## Crystals that contain zinc: volume per atom and band gap

We look at the volume per atom and band gap of 10 crystals that contain zinc. The numbers are calculated, not measured. The method is LDA, and the program is CP2K.

```
crystal             volume per atom (Å³)  band gap (eV)
ZnAlGaO4 (R3m)                     10.13          1.957
TiZn3 (Cu3Au type)                 13.86          0.000
Zn2PF (P-6m2)                      16.00          0.000
MgZnSe2 (P4/mmm)                   19.05          0.000
Mg2ZnS3 (I-4m2)                    21.11          2.599
Mg5ZnS6 (R3)                       21.77          2.856
MgZnSeS (R3m)                      22.15          1.772
ZnInCuSe3 (Cm)                     23.03          0.000
Zn4Te3Se (P4mm)                    24.90          0.592
ZnHgAsBr (R3m)                     27.71          0.000
```

The band gap does not follow the volume per atom in any clear way. Neither rises nor falls with the other. Consider the 3 crystals that contain sulfur. Their band gap averages 2.409 eV. For all other crystals, the average is 0.364 eV.